Each row is one of 11 crystals that contain niobium, with its calculated bulk modulus, Young's modulus and minimum optical phonon frequency. The method was MACE-MPA-0, and the program was MACE.

```
crystal       structure  bulk modulus (GPa)  Young's modulus (GPa)  min. optical phonon at Γ (cm⁻¹)
NbAg3O4            C2/c                36.3                  26.26                            12.87
HfNb2O6            C222                50.3                  28.65                            51.14
NbNiSi     half-Heusler               176.4                 185.87                           210.10
TiNbO4             Pnc2               180.1                 138.16                            38.25
NbGaCo2          P4/mmm               182.3                 184.78                           113.67
Ta2NbCo9            R3m               236.6                 266.91                            78.50
NbMo               Cmme               252.1                 189.28                            96.54
NbFeCoSi          F-43m               286.5                 202.89                           195.63
Zr2NbMoC4          C2/m               313.3                 447.95                            71.31
NbW3               Cmmm               324.4                 331.94                            88.65
NbW4               Fmmm               329.2                 337.60                            71.40
```

Where the bulk modulus is higher, the Young's modulus is mostly higher too. One exception is TiNbO4. Its bulk modulus is higher than that of NbNiSi, 180.1 GPa against 176.4 GPa. Yet its Young's modulus is lower, 138.16 GPa against 185.87 GPa. Averaged over the 3 crystals that contain oxygen, the Young's modulus is 64.36 GPa. Over all other crystals it is 268.40 GPa. The highest Young's modulus belongs to Zr2NbMoC4 (447.95 GPa), and the lowest Young's modulus to NbAg3O4 (26.26 GPa).